The table below lists the maximum shift of a host atom, defect formation energy and density of states near the Fermi level of 14 point defects in crystals that contain sulfur, all calculated with PBE+D3(BJ) in the unnamed plane-wave code.

| crystal | crystal structure | defect | max. shift of a host atom (Å) | defect formation energy (eV) | DOS within 0.4 eV of the Fermi level (states/eV per atom) |
|---|---|---|---|---|---|
| VSeS | P-6m2 | S vacancy (site 1 of 2), cell of 35 atoms | 1.2 | 2.10 | 0.54 |
| TiTaMo2S8 | Pmm2 | S-on-Mo antisite (site 1 of 2), cell of 24 atoms | 0.2 | 4.04 | 0.46 |
| TaMoS4 | P-6m2 | S-on-Mo antisite, cell of 24 atoms | 0.1 | 5.39 | 0.45 |
| VWS4 | P-6m2 | V-on-W antisite, cell of 24 atoms | 0.1 | −0.01 | 0.41 |
| GeSeS | P2/m | Ge vacancy (next to 4 S and 2 Se), cell of 23 atoms | 0.6 | 3.34 | 0.38 |
| TaSnS4 | P2/m | Sn interstitial, cell of 25 atoms | 0.6 | 0.30 | 0.32 |
| TaWMo2S8 | Imm2 | S vacancy (site 2 of 4), cell of 23 atoms | 0.0 | 3.48 | 0.31 |
| NbSnS4 | P2/m | S interstitial, cell of 25 atoms | 1.0 | 0.96 | 0.31 |
| Pt5Se8S2 | P-3m1 | Pt interstitial, cell of 46 atoms | 0.4 | 1.75 | 0.30 |
| TaWSe3S | P3m1 | Ta vacancy, cell of 23 atoms | 0.1 | 4.53 | 0.30 |
| Pt3Se4S2 | P-3m1 | Se vacancy (site 2 of 2), cell of 35 atoms | 0.1 | 2.04 | 0.26 |
| VWMo2S8 | Imm2 | S vacancy (site 2 of 4), cell of 23 atoms | 0.2 | 3.01 | 0.23 |
| Sn2TeSeS2 | P3m1 | Sn vacancy (site 4 of 4), cell of 35 atoms | 1.2 | 1.14 | 0.20 |
| Hf2Te2SeS | Cm | Te interstitial, cell of 37 atoms | 1.4 | 2.03 | 0.18 |

We looked for a link between the defect formation energy and the density of states near the Fermi level in this table and found none that is clear. The density of states near the Fermi level is highest for the S vacancy in VSeS, at 0.54 states/eV per atom, and lowest for the Te interstitial in Hf2Te2SeS, at 0.18 states/eV per atom. We treat the defects as neutral, and the defect energies are given for exchange of atoms with the pure elements.